What follows are 10 crystals that contain scandium with their elastic constant C13, volume per atom, longitudinal speed of sound and Young's modulus. Every value comes from our own PBEsol calculations in the unnamed plane-wave code. Whether all of these crystals can be made is not something these calculations reveal. Some of them exist only on paper.

<table>
<tr><th>crystal</th><th>structure</th><th>C13 (GPa)</th><th>volume per atom (Å³)</th><th>longitudinal speed of sound (km/s)</th><th>Young's modulus (GPa)</th></tr>
<tr><td>Sc6O</td><td>P-31m</td><td>38</td><td>20.14</td><td>6.167</td><td>105.88</td></tr>
<tr><td>Sc2AsS</td><td>R-3m</td><td>68</td><td>18.44</td><td>6.452</td><td>158.52</td></tr>
<tr><td>ScIn5N6</td><td>P3m1</td><td>95</td><td>15.23</td><td>5.700</td><td>139.10</td></tr>
<tr><td>ScAuC</td><td>P6_3mc</td><td>96</td><td>14.40</td><td>4.564</td><td>140.02</td></tr>
<tr><td>ScAlInN3</td><td>P-3m1</td><td>97</td><td>10.68</td><td>8.130</td><td>333.07</td></tr>
<tr><td>Sc2GaIn2N5</td><td>R3m</td><td>101</td><td>11.36</td><td>7.122</td><td>269.11</td></tr>
<tr><td>YScO3</td><td>R32</td><td>107</td><td>12.85</td><td>7.431</td><td>187.41</td></tr>
<tr><td>Y2Sc5GaN8</td><td>P4/mmm</td><td>115</td><td>11.84</td><td>8.594</td><td>332.63</td></tr>
<tr><td>ScGaN2</td><td>P3m1</td><td>118</td><td>12.74</td><td>7.209</td><td>162.61</td></tr>
<tr><td>ScGaO3</td><td>P6_3cm</td><td>137</td><td>10.82</td><td>7.832</td><td>225.95</td></tr>
</table>

If you sort by Young's modulus, you will see the longitudinal speed of sound climb along with it for most of the crystals, though not for every one. Take ScAuC (Young's modulus 140.02 GPa, longitudinal speed of sound 4.564 km/s) and Sc6O (Young's modulus 105.88 GPa, longitudinal speed of sound 6.167 km/s). The first has the higher Young's modulus, but its longitudinal speed of sound is lower, which goes against the trend. Split the table in two: the 4 crystals that contain gallium average 7.689 km/s in longitudinal speed of sound, and the rest average 6.407 km/s.